The following 8 crystals of space group I4_1md are shown with band gaps. The calculations used PBEsol and were run in VASP. Before these calculations, all crystal structures had been relaxed with PBE. The mean atomic mass comes from the chemical formula, not from the calculations.

\begin{tabular}{lrr}
\hline
crystal & band gap (eV) & mean atomic mass (u) \\
\hline
SiGeO4 & 2.55 & 27 \\
TiSiO4 & 1.50 & 23 \\
TiGeO4 & 1.26 & 31 \\
NbNO & 1.08 & 41 \\
GeSnO4 & 0.74 & 43 \\
NbN & 0.31 & 53 \\
TaAs & 0.00 & 128 \\
LaPtGe & 0.00 & 136 \\
\hline
\end{tabular}

Most pairs of crystals follow one pattern. The one with the higher mean atomic mass has the smaller band gap. SiGeO4 and TiSiO4 go against this. The mean atomic mass of SiGeO4 is higher, 27 u against 23 u. Yet its band gap is larger, 2.55 eV against 1.50 eV. Averaged over the 5 crystals that contain oxygen, the band gap is 1.43 eV. For the others it is 0.10 eV. PBEsol usually gives band gaps smaller than the measured ones.